## Results for crystals with the cubic perovskite structure that contain oxygen: volume per atom and elastic constant C44

For 21 crystals with the cubic perovskite structure that contain oxygen, the volume per atom and elastic constant C44 were calculated with PET-OMAD-S, using UPET, and the results are collected in the table.

```
crystal  volume per atom (Å³)  C44 (GPa)
CaWO3                    12.2         10
BaTaO3                   13.5         73
BaWO3                    13.1         64
SrWO3                    12.5         34
PbZrO3                   14.2         57
HfPbO3                   13.9         68
BaSnO3                   14.0         93
CaSnO3                   13.0         68
PbTiO3                   12.0         93
SrHfO3                   13.7         79
MgSnO3                   12.7         50
SrSnO3                   13.4         80
BaZrO3                   14.6         81
NbPbO3                   13.2         33
CaNbO3                   12.6         32
SrTiO3                   11.8        110
BaPbO3                   15.9         49
GeSnO3                   12.9         51
SrTaO3                   13.0         43
CaTiO3                   11.3         94
BaNbO3                   13.6         76
```

- Of all crystals in the table, BaPbO3 has the largest volume per atom, at 15.9 Å³, and CaTiO3 the smallest, at 11.3 Å³.
- Between the elastic constant C44 and the volume per atom, no consistent trend can be seen here.
- The 3 crystals that contain titanium have a mean volume per atom of 11.7 Å³, the others one of 13.4 Å³.